Films with (100) faces compared by electron affinity and mean nearest-neighbour distance

Values for electron affinity and mean nearest-neighbour distance of 9 films with (100) faces come from LDA calculations run in GPAW.

```
crystal,crystal structure,film,electron affinity (eV),mean nearest-neighbour distance (Å)
Bi2Se3(100),Pnma,11.6 Å,4.5,2.7535
ZnHg4Te5(100),Imm2,6.7 Å,4.2,2.6715
GeO2(100),rutile,6.6 Å,6.4,1.8402
Al3As2P(100),I-4m2,9.9 Å,4.8,2.3793
NaAlSi(100),P4/nmm,8.1 Å,3.5,2.6556
KAuCl4(100),I4/mcm,7.1 Å,5.5,2.4166
Si2GeC(100),Pmn2_1,8.4 Å,4.7,1.9820
Li2Bi2Se3S(100),Imm2,14.0 Å,4.4,2.6847
CsPbBr3(100),I4/mcm,7.9 Å,3.7,2.9515
```

The mean nearest-neighbour distance and the electron affinity tend to move in opposite directions: larger mean nearest-neighbour distance, smaller electron affinity. Compare Bi2Se3(100) and NaAlSi(100): the mean nearest-neighbour distance of Bi2Se3(100) is larger (2.7535 Å against 2.6556 Å), while its electron affinity is larger (4.5 eV against 3.5 eV). At 2.9515 Å, the mean nearest-neighbour distance of CsPbBr3(100) is the largest here. The mean nearest-neighbour distance of GeO2(100), 1.8402 Å, is the smallest.